Films that contain silicon: electron affinity, ionisation energy and band gap

Calculations with rSCAN in VASP gave the electron affinity, ionisation energy and band gap of 8 films that contain silicon. The table shows the results. Before these calculations, the structures were relaxed with a different method, PBEsol.

```json
[
  {"crystal": "Si2GeN4(010)", "crystal structure": "P2_1/m", "film": "7.4 Å", "electron affinity (eV)": 4.9, "ionisation energy (eV)": 6.148, "band gap (eV)": 1.3},
  {"crystal": "ZnSiAs2(110)", "crystal structure": "I-42d", "film": "7.9 Å", "electron affinity (eV)": 4.6, "ionisation energy (eV)": 5.365, "band gap (eV)": 0.7},
  {"crystal": "SiO2(0001)", "crystal structure": "P3_221", "film": "9.1 Å", "electron affinity (eV)": 4.5, "ionisation energy (eV)": 8.762, "band gap (eV)": 4.3},
  {"crystal": "Si2SO3(0001)", "crystal structure": "–", "film": "7 Å, S at the surface", "electron affinity (eV)": 4.1, "ionisation energy (eV)": 7.512, "band gap (eV)": 3.4},
  {"crystal": "SiPbC2(11-20)", "crystal structure": "R3m", "film": "10.2 Å", "electron affinity (eV)": 3.6, "ionisation energy (eV)": 4.136, "band gap (eV)": 0.5},
  {"crystal": "Si2GeSn(11-20)", "crystal structure": "R3m", "film": "8.2 Å, H-capped", "electron affinity (eV)": 3.3, "ionisation energy (eV)": 4.772, "band gap (eV)": 1.4},
  {"crystal": "TiSiN2O(010)", "crystal structure": "Cc", "film": "11.6 Å", "electron affinity (eV)": 3.3, "ionisation energy (eV)": 5.465, "band gap (eV)": 2.1},
  {"crystal": "SiC(110)", "crystal structure": "zinc blende", "film": "15.4 Å, H-capped", "electron affinity (eV)": 3.3, "ionisation energy (eV)": 5.325, "band gap (eV)": 2.1}
]
```

- The ionisation energy and the band gap tend to rise together. A higher ionisation energy usually goes with a larger band gap.
- Si2GeN4(010) and SiC(110) go against this trend. Si2GeN4(010) has the higher ionisation energy of the two, 6.148 eV against 5.325 eV. Yet its band gap is smaller: 1.3 eV against 2.1 eV.
- A mean band gap of 3.3 eV holds for the 3 crystals that contain oxygen. The other crystals have a mean band gap of 1.2 eV.